### Films with (110) faces: minimum direct gap, mean nearest-neighbour distance and ionisation energy

The table below lists the minimum direct gap, mean nearest-neighbour distance and ionisation energy of 10 films with (110) faces. All values were calculated with PBEsol in VASP.

| crystal | crystal structure | film | minimum direct gap (eV) | mean nearest-neighbour distance (Å) | ionisation energy (eV) |
|---|---|---|---|---|---|
| GaAlAs2(110) | Pmn2_1 | 3.6 Å | 0.3 | 2.43 | 5.1 |
| SrPbTe2(110) | – | 9 Å, Pb at the surface | 1.0 | 3.13 | 5.1 |
| TiO2(110) | rutile | 9.7 Å | 1.4 | 1.88 | 7.4 |
| ZnS(110) | zinc blende | 17.0 Å | 2.3 | 2.29 | 6.0 |
| SrS(110) | rock salt | 8.5 Å | 2.3 | 2.86 | 4.2 |
| HfSnO4(110) | I4_1md | 9.6 Å | 2.4 | 2.01 | 7.9 |
| AgGaS2(110) | I-42d | 4.0 Å | 2.7 | 2.26 | 6.3 |
| BN(110) | – | 8 Å, B at the surface | 3.0 | 1.51 | 6.6 |
| CsTlICl(110) | P4mm | 6.8 Å | 3.3 | 3.07 | 4.9 |
| CsCl(110) | CsCl type | 11.5 Å | 4.5 | 3.48 | 5.4 |

The smallest mean nearest-neighbour distance in this set, 1.51 Å, belongs to BN(110), and the largest mean nearest-neighbour distance, 3.48 Å, belongs to CsCl(110). It can be seen that mean nearest-neighbour distance and ionisation energy mostly run in opposite directions: the crystals with a larger mean nearest-neighbour distance usually have a lower ionisation energy. An exception to this tendency is formed by CsCl(110) and SrS(110). The mean nearest-neighbour distance of CsCl(110) is larger (3.48 Å against 2.86 Å), yet its ionisation energy (5.4 eV) is higher than that of SrS(110) (4.2 eV). A further exception is found for HfSnO4(110) and BN(110). The larger mean nearest-neighbour distance is held by HfSnO4(110) (2.01 Å against 1.51 Å), yet its ionisation energy is higher: 7.9 eV compared with 6.6 eV for BN(110).